**Calculated surface energy and work function of films that contain copper**

Consider 10 films that contain copper. For each of them, surface energy and work function were calculated with LDA, using Quantum ESPRESSO, and the results are collected in the table.

\begin{tabular}{lrrrr}
\hline
crystal & crystal structure & film & surface energy (J/m²) & work function (eV) \\
\hline
Cu2IN(100) & I-4m2 & 7.1 Å & 0.47 & 5.411 \\
CuAuSn2(010) & Pnnm & 10.8 Å & 0.86 & 4.637 \\
In2CuIrSn2(11-20) & R-3m & 4.5 Å & 0.97 & 4.580 \\
CuAsN2(110) & I-42d & 4.8 Å & 0.98 & 5.473 \\
Cu3Sn(0001) & P6\_3/mmc & 8.4 Å & 1.22 & 4.935 \\
CoCuAg(110) & I4mm & 7.4 Å & 1.75 & 4.867 \\
Al2CuRu(110) & P4/mmm & 4.3 Å & 2.02 & 4.978 \\
Hf2Cu(110) & I4/mmm & 11.0 Å & 2.21 & 4.197 \\
Ti3AlCu2(010) & Pmmn & 12.5 Å & 2.36 & 4.000 \\
CuPt(110) & P4mm & 3.9 Å & 2.39 & 5.800 \\
\hline
\end{tabular}

If the crystals are sorted by surface energy, the work function column does not follow in any clear way. Both Ti3AlCu2(010) and CuPt(110) have close values of surface energy (2.36 J/m² and 2.39 J/m²), yet Ti3AlCu2(010) has a work function of 4.000 eV and CuPt(110) one of 5.800 eV. At the top of the range stands CuPt(110), with a work function of 5.800 eV. At the bottom stands Ti3AlCu2(010), with 4.000 eV.